Using PBEsol in VASP 6.6.1, we calculated the effective hole mass, Young's modulus and isotopically pure lattice thermal conductivity at 300 K of 9 crystals of space group Imm2, and the results are listed below.

\begin{tabular}{lrrr}
\hline
crystal & hole mass (mₑ) & Young's modulus (GPa) & lattice thermal conductivity at 300 K, single isotopes (W/(m K)) \\
\hline
MgCd2S3 & 0.44 & 48.3 & 10 \\
Al5As4P & 0.41 & 103.3 & 40 \\
AlGa2P3 & 0.25 & 126.4 & 48 \\
AlGa2P2N & 0.21 & 151.6 & 28 \\
Zn3Te2Se & 0.19 & 65.6 & 12 \\
Al2InAs3 & 0.17 & 88.9 & 20 \\
AlGa2As3 & 0.13 & 104.6 & 31 \\
AlGa2Sb2As & 0.09 & 84.5 & 23 \\
AlGaInAs3 & 0.09 & 89.2 & 17 \\
\hline
\end{tabular}

Of all entries, AlGa2P2N has the highest Young's modulus at 151.6 GPa, and MgCd2S3 has the lowest Young's modulus at 48.3 GPa. Crystals with a higher Young's modulus tend to have a higher isotopically pure lattice thermal conductivity at 300 K as well, though there are exceptions.

Counterexample: AlGa2P2N, Young's modulus 151.6 GPa, isotopically pure lattice thermal conductivity at 300 K 28 W/(m K), against Al5As4P, Young's modulus 103.3 GPa, isotopically pure lattice thermal conductivity at 300 K 40 W/(m K). The Young's modulus is higher for AlGa2P2N, the isotopically pure lattice thermal conductivity at 300 K lower. Likewise, the Young's modulus of AlGaInAs3 (89.2 GPa) is higher than that of AlGa2Sb2As (84.5 GPa), yet the isotopically pure lattice thermal conductivity at 300 K of AlGaInAs3 is lower, at 17 W/(m K) against 23 W/(m K). On average, the Young's modulus is 127.1 GPa for the 3 crystals that contain phosphorus, and 80.2 GPa for the others.